## Table: shear modulus, density and bulk modulus of crystals that contain antimony

Below are shear modulus, density and bulk modulus of 8 crystals that contain antimony. All values come from PBEsol calculations run in SIESTA.

```
crystal,structure,shear modulus (GPa),density (g/cm³),bulk modulus (GPa)
AlInSbN,P3m1,22.31,5.30,69.24
In2SbP,P3m1,23.05,5.23,51.10
AlIn2Sb3,I-4m2,23.58,5.22,46.59
AlGa2Sb3,Imm2,30.83,5.04,52.80
Ga2SbP,P3m1,35.73,4.91,61.61
AlGa2SbP2,P3m1,38.46,4.18,70.04
Al2SbAs,P3m1,32.63,3.97,61.12
Al2SbAs,R3m,33.62,3.96,61.21
```

As a rule, though not without exceptions, a crystal with a higher density has a lower shear modulus. The comparison between Ga2SbP and Al2SbAs (P3m1) breaks the pattern. The density is 4.91 g/cm³ for Ga2SbP and 3.97 g/cm³ for Al2SbAs (P3m1), but the shear modulus of Ga2SbP, 35.73 GPa, is higher than the 32.63 GPa found for Al2SbAs (P3m1).